**Electron affinity, ionisation energy and minimum direct gap for a set of sheets that contain selenium**

This table holds 16 sheets that contain selenium. For each one it gives the electron affinity, ionisation energy and minimum direct gap, as calculated with optB86b-vdW in VASP. The structures used here come from an earlier relaxation with PBE+D3(BJ).

```
crystal,form,electron affinity (eV),ionisation energy (eV),minimum direct gap (eV)
WSeS,single layer,3.7,5.5,1.79
InSe,single layer,4.5,6.2,1.70
MoSeS,single layer,4.0,5.7,1.68
PtSnSe2S2,single layer,4.9,6.1,1.49
GaSe,2 layers,4.2,5.6,1.48
Mo2Se3S,2 layers,4.4,5.6,1.32
W2TeSe3,2 layers,3.6,4.6,1.27
BiSbSe3,single layer,5.1,5.8,1.09
BiAsTe2Se,single layer,4.6,5.3,0.95
HfSe2,"turned 180°, Se over a hollow",5.7,6.2,0.89
SnSeS,3 layers,5.5,6.2,0.80
GeSn3Se8,single layer,5.6,6.0,0.50
ZrSe3,single layer,5.1,5.3,0.50
ZrHfSe2S2,2 layers,5.5,5.8,0.43
Zr2Se3S,2 layers,5.4,5.8,0.38
GeSnSe4,single layer,5.7,5.9,0.36
```

Of all crystals here, WSeS has the largest minimum direct gap. Its value is 1.79 eV. The smallest minimum direct gap belongs to GeSnSe4, with 0.36 eV. Crystals with a larger minimum direct gap mostly have a smaller electron affinity. There are exceptions. Among the departures from this tendency is InSe. Its minimum direct gap of 1.70 eV exceeds the 1.27 eV of W2TeSe3, whereas its electron affinity (4.5 eV) is larger than the 3.6 eV found for W2TeSe3.